# The Young's modulus and formation energy of crystals of space group Pm

For 13 crystals of space group Pm, the Young's modulus and formation energy were calculated with PET-OMAD-S using UPET 0.3.1, and the results are given in the following table.

| crystal | Young's modulus (GPa) | formation energy (eV/atom) |
|---|---|---|
| ZnCd3Se4 | 45.4 | -0.5810 |
| ScAl2InN4 | 187.2 | -1.1360 |
| YSc2AlN4 | 137.1 | -1.6567 |
| Al5GaAs2P4 | 102.7 | -0.4933 |
| GaAl3N4 | 276.2 | -1.2713 |
| AlGaIn6N8 | 148.8 | -0.2077 |
| Cu6SbAsS8 | 71.6 | -0.2464 |
| Ga3InAs2P2 | 92.2 | -0.2909 |
| TiPd2PtSi3Ge | 124.4 | -0.5490 |
| Al5InAs3P3 | 92.2 | -0.4323 |
| La3Lu4ScS12 | 47.1 | -1.9205 |
| AlIn5As3P3 | 75.0 | -0.2362 |
| In4B2AsP5 | 106.2 | -0.0124 |

The formation energy ranged from -1.9205 eV/atom for La3Lu4ScS12 to -0.0124 eV/atom for In4B2AsP5. Knowing the Young's modulus of a crystal in this table gave little indication of its formation energy. Averaged over the 3 crystals that contain scandium, the formation energy was -1.5711 eV/atom, and over the remaining ones -0.4320 eV/atom.